### Table of effective hole mass and mean nearest-neighbour distance for crystals that contain titanium

The table lists effective hole mass and mean nearest-neighbour distance for 8 crystals that contain titanium, calculated with PBEsol in VASP 6.6.1.

| crystal | structure | hole mass (mₑ) | mean nearest-neighbour distance (Å) |
|---|---|---|---|
| ScTiInSiO7 | P1 | 1.7 | 1.78 |
| TiSiO4 | P-42_1m | 1.8 | 1.81 |
| Zr2TiGeO8 | I-4 | 2.0 | 1.87 |
| ZrTiO4 | Cm | 1.7 | 1.91 |
| CsLuTi2O6 | Amm2 | 1.5 | 2.00 |
| ZrTiN2O | Cm | 0.9 | 2.03 |
| ZrTiPb2O6 | P4/mbm | 0.6 | 2.12 |
| TiZnSb2S6 | R3 | 0.6 | 2.40 |

The largest value of mean nearest-neighbour distance is found for TiZnSb2S6, the smallest for ScTiInSiO7. The two values are 2.40 Å and 1.78 Å. Crystals with a larger effective hole mass mostly have a smaller mean nearest-neighbour distance. Zr2TiGeO8 and ScTiInSiO7 deviate from this tendency. Zr2TiGeO8 has the larger effective hole mass of the two (2.0 mₑ against 1.7 mₑ), yet its mean nearest-neighbour distance is larger than that of ScTiInSiO7 (1.87 Å against 1.78 Å).